Calculated shear modulus, elastic constant C11 and elastic constant C33 for crystals that contain sulfur

The following table gives the shear modulus, elastic constant C11 and elastic constant C33 for 11 crystals that contain sulfur. The values are results of SevenNet-l3i5+D3(BJ) calculations run in SevenNet.

| crystal | structure | shear modulus (GPa) | C11 (GPa) | C33 (GPa) |
|---|---|---|---|---|
| ZnS | P6_3mc | 29.18 | 117.6 | 135.2 |
| HfSeS | P3m1 | 25.20 | 118.1 | 54.0 |
| Zn2AlAgS4 | I-42m | 22.69 | 96.5 | 91.6 |
| TiSn2Se3S3 | P3m1 | 19.59 | 109.9 | 34.4 |
| Sn3SeS5 | P3m1 | 18.86 | 110.0 | 30.0 |
| HfSn3Se6S2 | P3m1 | 17.33 | 98.1 | 28.8 |
| Sb2Te2S | R3m | 16.92 | 78.6 | 53.6 |
| Mg7Se2S5 | I-4m2 | 16.77 | 84.8 | 70.3 |
| AgGaS2 | I-42d | 14.12 | 87.5 | 71.9 |
| HgS | P6_3mc | 11.25 | 71.4 | 78.6 |
| Cd3Hg3Se5S | P3m1 | 11.08 | 65.6 | 75.3 |

Of all crystals listed, ZnS shows the highest elastic constant C33 (135.2 GPa). At the other end of the range stands HfSn3Se6S2, with 28.8 GPa. The elastic constant C11 and the elastic constant C33 do not appear to be related in any systematic way for these crystals. For the rest of the table the mean elastic constant C33 is 78.8 GPa, whereas for the 3 crystals that contain tin it is 31.1 GPa. With an elastic constant C11 of 117.6 GPa, ZnS is nearly matched by HfSeS (118.1 GPa) in this respect, yet the elastic constant C33 differs markedly, being 135.2 GPa for ZnS and 54.0 GPa for HfSeS.